Volume per atom, formation energy and band gap across crystals of space group Pca2_1, calculated values

I ran PBEsol calculations in VASP 6.6.1 for 9 crystals of space group Pca2_1 and collected their volume per atom, formation energy and band gap in the table below.

| crystal | volume per atom (Å³) | formation energy (eV/atom) | band gap (eV) |
|---|---|---|---|
| HfO2 | 10.9 | -3.67 | 4.3 |
| SnPbO3 | 14.8 | -1.49 | 2.1 |
| MgSnO3 | 11.0 | -2.14 | 1.7 |
| IrSbS | 18.3 | -0.54 | 0.9 |
| IrSbSe | 19.7 | -0.49 | 0.8 |
| PdSeS | 19.8 | -0.30 | 0.0 |
| CuSnO3 | 10.8 | -1.19 | 0.0 |
| CdSnO3 | 12.4 | -1.43 | 0.0 |
| PdPtSe4 | 19.3 | -0.27 | 0.0 |

Crystals that contain selenium (3 of them) average 0.3 eV in band gap, while the remaining ones average 1.5 eV. Sorting the table by band gap puts most crystals in roughly the reverse order by formation energy, so a larger band gap usually means a lower formation energy. An example against the trend: IrSbSe has a larger band gap than CdSnO3, 0.8 eV compared with 0.0 eV, and still a higher formation energy, -0.49 eV/atom compared with -1.43 eV/atom. With PBEsol, calculated band gaps usually come out below the measured ones.